**Results for crystals of space group Cmmm: Poisson's ratio, transverse speed of sound and volume per atom**

We calculate the Poisson's ratio, transverse speed of sound and volume per atom of 10 crystals of space group Cmmm with r2SCAN, using VASP 6.6.1, and collect the results in the table below. The column for the mean atomic mass follows from each formula and needs no calculation.

| crystal | mean atomic mass (u) | Poisson's ratio | transverse speed of sound (km/s) | volume per atom (Å³) |
|---|---|---|---|---|
| YAl3N4 | 28 | 0.226 | 5.713 | 9.9 |
| Al3Pt5 | 132 | 0.338 | 2.336 | 14.6 |
| LuWO4 | 70 | 0.322 | 3.007 | 12.6 |
| KTaO3 | 54 | 0.298 | 3.235 | 13.4 |
| Zr3GeO8 | 40 | 0.293 | 4.429 | 12.0 |
| TaNbAl6 | 54 | 0.176 | 4.488 | 15.7 |
| SnPb3S4 | 109 | 0.263 | 2.175 | 26.2 |
| ScWO4 | 49 | 0.316 | 3.652 | 11.7 |
| Hg4TeSe3 | 146 | 0.369 | 1.365 | 24.9 |
| AlW | 105 | 0.314 | 2.795 | 15.2 |

Crystals with a higher transverse speed of sound mostly have a lower mean atomic mass. A case that does not fit is the comparison of TaNbAl6 (transverse speed of sound 4.488 km/s, mean atomic mass 54 u) with ScWO4 (transverse speed of sound 3.652 km/s, mean atomic mass 49 u), where the higher transverse speed of sound is accompanied by a higher mean atomic mass. YAl3N4 has the highest transverse speed of sound in the table (5.713 km/s), and Hg4TeSe3 has the lowest transverse speed of sound (1.365 km/s).